## Comparing density of states near the Fermi level and distance to the site's neighbours across point defects in crystals that contain sulfur

Below, the table shows the density of states near the Fermi level and distance to the site's neighbours of 10 point defects in crystals that contain sulfur, as we calculate them with LDA in SIESTA.

```
crystal    crystal structure                      defect  DOS within 0.4 eV of the Fermi level (states/eV per atom)  mean distance to neighbours (Å)
HfTeS2                     –             12.5% Cl, sheet                                                       0.16                             2.58
TiPtS4                 P-3m1  In-doped, cell of 24 atoms                                                       0.19                             2.57
PtTeS                   P3m1                    16.7% Sb                                                       0.30                             2.64
ZrTiSe2S2              P-3m1                       25% P                                                       0.31                             2.46
Cu3SbS4                I-42m                    16.7% Zn                                                       0.33                             2.33
HfNbS4                 P-3m1  Ta-doped, cell of 24 atoms                                                       0.34                             2.46
TiS2                       –               25% Ta, sheet                                                       0.38                             2.42
VW2MoS8                 Pmm2  Fe-doped, cell of 24 atoms                                                       0.39                             2.30
Nb3S2O2                   Pm                       25% P                                                       0.42                             2.44
Co3S4                  Fd-3m                    8.33% Ni                                                       0.55                             2.12
```

PtTeS with 16.7% Sb has the largest distance to the site's neighbours in the table (2.64 Å), and Co3S4 with 8.33% Ni has the smallest distance to the site's neighbours (2.12 Å). As a rule, the table shows a smaller distance to the site's neighbours for crystals whose density of states near the Fermi level is higher. The trend breaks for Nb3S2O2 with 25% P and Cu3SbS4 with 16.7% Zn. Although the density of states near the Fermi level of Nb3S2O2 with 25% P is higher (0.42 states/eV per atom, compared with 0.33 states/eV per atom for Cu3SbS4 with 16.7% Zn), the distance to the site's neighbours of Nb3S2O2 with 25% P is larger (2.44 Å, compared with 2.33 Å).